### Computed density, effective hole mass and volume per atom for crystals of space group P2/m that contain arsenic

Runs in VASP with PBEsol gave the density, effective hole mass and volume per atom of the 6 crystals of space group P2/m that contain arsenic listed in the table.

```
crystal	density (g/cm³)	hole mass (mₑ)	volume per atom (Å³)
RbLaMg4As4	4.1	0.3	25.2
RbYMg4As4	3.9	0.2	24.2
NaLaMg4As4	3.9	0.3	23.7
Mg3SbAs	3.8	0.1	23.5
RbMg4ScAs4	3.8	0.2	23.3
OsAsP	10.4	0.3	15.7
```

A larger effective hole mass tended to go with a higher density in this table. Not all of these crystals have necessarily been made. Some exist only on paper, and the calculations did not decide the question.